Calculated formation energy, density and volume per atom for crystals that contain silicon

Using SevenNet with SevenNet-0, the formation energy, density and volume per atom were calculated for 9 crystals that contain silicon, and the results are collected in the table below.

| crystal | structure | formation energy (eV/atom) | density (g/cm³) | volume per atom (Å³) |
|---|---|---|---|---|
| Mg2Zn2SiGeO8 | Imm2 | −2.16 | 4.737 | 10.2 |
| Ru6Si2B | P-62m | −0.35 | 9.920 | 12.5 |
| YScSi2O7 | C2/m | −3.23 | 3.632 | 12.6 |
| In2Cd3SiO8 | Cm | −1.55 | 6.334 | 13.5 |
| Y2SiGeO7 | Pm | −2.94 | 4.285 | 13.8 |
| HfCo2PdSi4 | Pm | −0.50 | 7.710 | 13.9 |
| W3Si4Ge2 | Fmm2 | −0.26 | 10.478 | 14.2 |
| Y2SiGe | Amm2 | −0.89 | 5.155 | 22.4 |
| SnSiO4 | R-3m | −2.04 | 2.553 | 22.9 |

There is a general tendency for the formation energy and the density to rise together, so a higher formation energy usually comes with a higher density. SnSiO4 and Y2SiGeO7 go against this tendency. SnSiO4 has the higher formation energy of the two (−2.04 eV/atom against −2.94 eV/atom), but its density (2.553 g/cm³) is lower than that of Y2SiGeO7 (4.285 g/cm³). Taking only the 5 crystals that contain oxygen, the mean formation energy comes out as −2.38 eV/atom, compared with −0.50 eV/atom for the remaining ones.